Below are 13 crystals of space group P3m1 with their elastic constant C12, lattice parameter a and minimum direct gap. All values are calculated, with LDA in the unnamed code.

| crystal | C12 (GPa) | a (Å) | minimum direct gap (eV) |
|---|---|---|---|
| MgZnO2 | 125 | 3.2243 | 1.834 |
| ScGa2N3 | 123 | 3.2403 | 2.376 |
| Ga2InN3 | 119 | 3.2601 | 0.436 |
| GaInN2 | 115 | 3.3202 | 0.352 |
| ScInN2 | 149 | 3.5612 | 1.164 |
| ZrPCl | 23 | 3.6147 | 1.754 |
| Zn5CdS6 | 62 | 3.7817 | 1.604 |
| ZrPI | 22 | 3.7821 | 1.568 |
| Al3AsP2 | 55 | 3.8873 | 2.399 |
| Al2AsP | 53 | 3.9110 | 2.058 |
| Zn5CdSe6 | 52 | 3.9712 | 0.842 |
| Mg6TeSe3S2 | 43 | 4.1634 | 1.414 |
| Zn5CdTe6 | 40 | 4.2701 | 0.959 |

Crystals with a higher elastic constant C12 mostly have a smaller lattice parameter a. One deviation concerns Al2AsP and ZrPCl: with 53 GPa against 23 GPa, Al2AsP has the higher elastic constant C12, yet its lattice parameter a, 3.9110 Å, is larger than the 3.6147 Å of ZrPCl. In the series Zn5CdS6 62 GPa, Zn5CdSe6 52 GPa, Zn5CdTe6 40 GPa, only one element changes, and the elastic constant C12 decreases at every step.